For 12 crystals of three elements, the transverse speed of sound, shear modulus and Poisson's ratio were calculated with SevenNet-l3i5 in SevenNet and are given in the table.

```
crystal                transverse speed of sound (km/s)  shear modulus (GPa)  Poisson's ratio
Ga3Te2S (P-3m1)                                   1.637                   15             0.35
GaBiO4 (P3_121)                                   0.896                    4             0.37
Hf3V2N5 (Immm)                                    2.789                   85             0.35
TiWO5 (Pmn2_1)                                    3.136                   54             0.33
AlCoNi (half-Heusler)                             2.205                   29             0.40
Ba4SO3 (Cmce)                                     1.989                   21             0.32
Al2Pt9Ge (P-3m1)                                  1.906                   62             0.37
Al4GeO8 (C2/m)                                    4.921                   93             0.27
CoNiPt2 (Pmmm)                                    2.411                   91             0.32
Si3Ge5Sn2 (I-4m2)                                 2.391                   26             0.32
Al3NiPt (P3m1)                                    2.572                   49             0.36
ZnCd3O4 (P-43m)                                   1.917                   22             0.40
```

The shear modulus and the transverse speed of sound tend to rise together across the table. An exception appears when Al2Pt9Ge is compared with Si3Ge5Sn2. With a shear modulus of 62 GPa against 26 GPa, Al2Pt9Ge has the higher shear modulus, while its transverse speed of sound (1.906 km/s) is lower than that of Si3Ge5Sn2 (2.391 km/s). Among these crystals, the shear modulus is highest for Al4GeO8 (93 GPa) and lowest for GaBiO4 (4 GPa).